## Point defects in crystals that contain sulfur: change in volume per atom and maximum gap near the Fermi level

Listed below are the change in volume per atom and maximum gap near the Fermi level of 8 point defects in crystals that contain sulfur, as calculated in VASP 6.6.1 with r2SCAN+D3(BJ).

```
crystal,crystal structure,defect,change in volume (%),max. gap near the Fermi level (eV)
W2Se3S,P3m1,"Bi-doped, cell of 24 atoms",5.463,0.277
CuBiSCl2,Cmcm,16.7% Zn,2.275,0.556
TiZnAs2S8,C2,12.5% P,1.200,0.240
HfTiS4,P-3m1,"Sc-doped, cell of 24 atoms",0.565,0.692
WMo3Se3S5,Pm,"Cl-doped, cell of 24 atoms",0.400,0.591
WMoSe2S2,R3m,"Cl-doped, cell of 24 atoms",-0.039,0.740
SnSeS,P3m1,20% In,-0.465,0.615
GeS2,P4_2/nmc,"Si-doped, cell of 24 atoms",-0.845,1.584
```

The maximum gap near the Fermi level ranges from 0.240 eV for TiZnAs2S8 with 12.5% P to 1.584 eV for Si-doped GeS2. The maximum gap near the Fermi level and the change in volume per atom tend to move in opposite directions: crystals with a larger maximum gap near the Fermi level mostly show a smaller change in volume per atom. Compared with TiZnAs2S8 with 12.5% P, Bi-doped W2Se3S has the larger maximum gap near the Fermi level (0.277 eV against 0.240 eV) and nevertheless the larger change in volume per atom (5.463 % against 1.200 %), contrary to the tendency.